The table lists the maximum atomic spin moments of 12 crystals of space group R-3m, calculated with optB88-vdW in SIESTA 5.4.2. Structure relaxation had been done separately with PBE. Unlike the other columns, the mean atomic mass is not calculated but taken from the formula.

| crystal | mean atomic mass (u) | max. spin moment of an atom (μB) |
|---|---|---|
| Co3Sn2S2 | 68 | 0.3 |
| Co3Cu3Sn2 | 76 | 1.6 |
| CoAg | 83 | 1.7 |
| Al2FeB6 | 19 | 1.8 |
| CoPd | 83 | 1.9 |
| Lu2Al3Fe | 81 | 2.1 |
| Y2Al3Fe | 52 | 2.2 |
| Y4MgScFe2 | 67 | 2.2 |
| La2Al3Fe | 69 | 2.5 |
| FeCu4 | 62 | 2.5 |
| CrAgO2 | 48 | 2.8 |
| FePd4 | 96 | 3.0 |

The maximum atomic spin moment ranges from 0.3 μB for Co3Sn2S2 to 3.0 μB for FePd4. Sorting by the maximum atomic spin moment gives no clear order in the mean atomic mass. The mean maximum atomic spin moment is 1.4 μB for the 4 crystals that contain cobalt and 2.4 μB for the others.